### Point defects in crystals that contain zirconium: change in volume per atom and distance to the site's neighbours

For 14 point defects in crystals that contain zirconium, the table gives the change in volume per atom and distance to the site's neighbours as calculated with PBEsol in Quantum ESPRESSO.

```
crystal     crystal structure                      defect  change in volume (%)  mean distance to neighbours (Å)
ZrSiC2                   P3m1                     12.5% N                 -1.12                            2.041
Ba3Zr2O7               I4/mmm                    14.3% Cl                  8.91                            2.657
ZrTiPb2O6                I4mm                     16.7% F                  3.87                            2.234
ZrCo2Si2               I4/mmm                      10% Fe                  0.16                            2.212
Zr3NbC4                  R-3m   N-doped, cell of 32 atoms                 -0.41                            2.318
Zr2NiAs2             P6_3/mmc                    8.33% Sc                  0.04                            2.803
Zr3Hf                P6_3/mmc                    5.56% Na                  0.22                            3.191
ZrTi5                   P-6m2  Ta-doped, cell of 24 atoms                 -1.02                            2.968
ZrTiO4                 Pmc2_1                     6.25% P                 -7.60                            2.588
ZrHfN2                 P4/nmm   C-doped, cell of 32 atoms                  0.51                            2.252
Zr3Hf2Pb                P-6m2                    16.7% Ti                 -1.95                            3.088
BaZrO3                 I4/mcm   F-doped, cell of 30 atoms                  0.68                            2.241
ZrTi2NbSi4                 Pm                    6.25% Ge                  0.47                            2.633
ZrSiSe                 P4/nmm   I-doped, cell of 24 atoms                  7.87                            2.934
```

Ba3Zr2O7 with 14.3% Cl has the largest change in volume per atom in the table, 8.91 %, and ZrTiO4 with 6.25% P the smallest change in volume per atom, -7.60 %. No clear trend connects change in volume per atom with distance to the site's neighbours in this table.